### Calculated mean nearest-neighbour distance and formation energy of crystals of space group R-3m

The table lists the mean nearest-neighbour distance and formation energy of 10 crystals of space group R-3m, calculated with r2SCAN in VASP 6.6.1.

```
crystal   mean nearest-neighbour distance (Å)  formation energy (eV/atom)
Sn4C3O                                 2.3576                        0.70
GaBiN2                                 2.2836                        0.48
GaIn3H12                               1.8386                        0.26
Ag4TeS                                 2.6913                       -0.05
CaP2C                                  1.9658                       -0.15
GeSnS2                                 2.7682                       -0.27
CaPt4O8                                2.0887                       -0.84
ScAl2CNO                               1.9678                       -1.86
NaPF4                                  2.0667                       -2.11
NaYbS2                                 2.7419                       -2.17
```

The highest formation energy is found for Sn4C3O, the lowest formation energy for NaYbS2. The data give no consistent trend linking mean nearest-neighbour distance to formation energy.